## Point defects in crystals that contain germanium and their calculated distance to the site's neighbours and change in volume per atom

Calculated values of the distance to the site's neighbours and change in volume per atom are reported here for 17 point defects in crystals that contain germanium. All calculations used PET-MAD-S 1.6 as implemented in UPET 0.3.1.

| crystal | crystal structure | defect | mean distance to neighbours (Å) | change in volume (%) |
|---|---|---|---|---|
| Ge3N4 | I-43d | 16.7% In | 2.0451 | 7.53 |
| Ni6Pt2Si7Ge | Pm | 16.7% Al | 2.7196 | 6.15 |
| SiGe6 | C2/m | Sb-doped, cell of 28 atoms | 2.6255 | 2.25 |
| Si3Ge4Sn | Pmm2 | 8.33% In | 2.5801 | 1.81 |
| Si3Ge | R-3 | Sb-doped, cell of 32 atoms | 2.6291 | 1.70 |
| Zr5TaGe4 | P4/m | Sb-doped, cell of 30 atoms | 2.8760 | 1.47 |
| Pt2SiGe | Pm | In-doped, cell of 32 atoms | 2.8014 | 1.11 |
| SiGe2Sn | P-4m2 | 25% Ga | 2.4562 | 0.78 |
| Si2Ge7Sn | R3m | As-doped, cell of 30 atoms | 2.5219 | 0.66 |
| Ni3IrSi3Ge | Pm | Ga-doped, cell of 32 atoms | 2.5457 | 0.49 |
| NiPt5SiGe3 | Amm2 | As-doped, cell of 30 atoms | 2.5595 | 0.19 |
| ZnGeAs2 | I-42d | Si-doped, cell of 40 atoms | 2.3853 | −0.49 |
| Ge4Sn | C2/m | 12.5% P | 2.4534 | −1.34 |
| YGe3 | Cmcm | Zr-doped, cell of 32 atoms | 2.9714 | −1.55 |
| HfTiSi2Ge2 | F222 | 16.7% W | 2.7303 | −1.70 |
| Si2Ge3Sn | P3m1 | 25% B | 2.2647 | −6.09 |
| Ge3Sn | Pmn2_1 | 8.33% B | 2.1616 | −6.78 |

No clear relation between change in volume per atom and distance to the site's neighbours is evident in this table. A mean change in volume per atom of −1.83 % is found for the 6 entries that contain tin, as against 1.56 % for the others.